# Films with (110) faces: density of states near the Fermi level and work function

The density of states near the Fermi level and work function of 18 films with (110) faces are shown below. They were computed with the unnamed plane-wave code at the HSE06 level. All structures were first relaxed with PBEsol. The values were then calculated on these structures.

| crystal | crystal structure | film | DOS within 0.2 eV of the Fermi level (states/eV per atom) | work function (eV) |
|---|---|---|---|---|
| TiRu2Si(110) | – | 15 Å, Si at the surface | 0.20 | 4.24 |
| Ta5RuW4(110) | – | 9 Å, Ru at the surface | 0.62 | 4.84 |
| Al2GaCo3(110) | P4/mmm | 8.0 Å | 0.33 | 4.75 |
| Ta5CoMo4(110) | – | 9 Å, Co at the surface | 0.61 | 4.79 |
| Ti10Ta5Bi3Sb2(110) | – | 12 Å, Sb at the surface | 0.53 | 4.27 |
| Fe5Os2Si7(110) | – | 14 Å, Os at the surface | 0.17 | 4.90 |
| BaZnPdSb2(110) | P4/nmm | 9.5 Å | 0.27 | 3.55 |
| Ta10NiRuW8(110) | – | 9 Å, Ni at the surface | 0.60 | 4.85 |
| Nb2Au3(110) | I4/mmm | 8.1 Å | 0.66 | 4.40 |
| Al4GaCo5(110) | P4/mmm | 8.0 Å | 0.32 | 4.71 |
| Ti7Ru14Si5Ge2(110) | – | 15 Å, Ge at the surface | 0.19 | 4.21 |
| Ti7Ru14Si5Pb2(110) | – | 15 Å, Pb at the surface | 0.25 | 4.18 |
| Ti4CO(110) | – | 7 Å, Ti at the surface | 0.62 | 3.21 |
| Ti10Ta5Bi3As2(110) | – | 12 Å, As at the surface | 0.56 | 4.13 |
| In2Te(110) | C2/m | 12.4 Å | 0.27 | 4.23 |
| Ta10CoRuW8(110) | – | 9 Å, Co at the surface | 0.61 | 4.85 |
| Ti8Cr4C3O3(110) | – | 7 Å, Cr at the surface | 0.25 | 3.38 |
| In3Ag5Au(110) | – | 12 Å, In at the surface | 0.32 | 3.92 |

These crystals show no clear trend in the density of states near the Fermi level with the work function.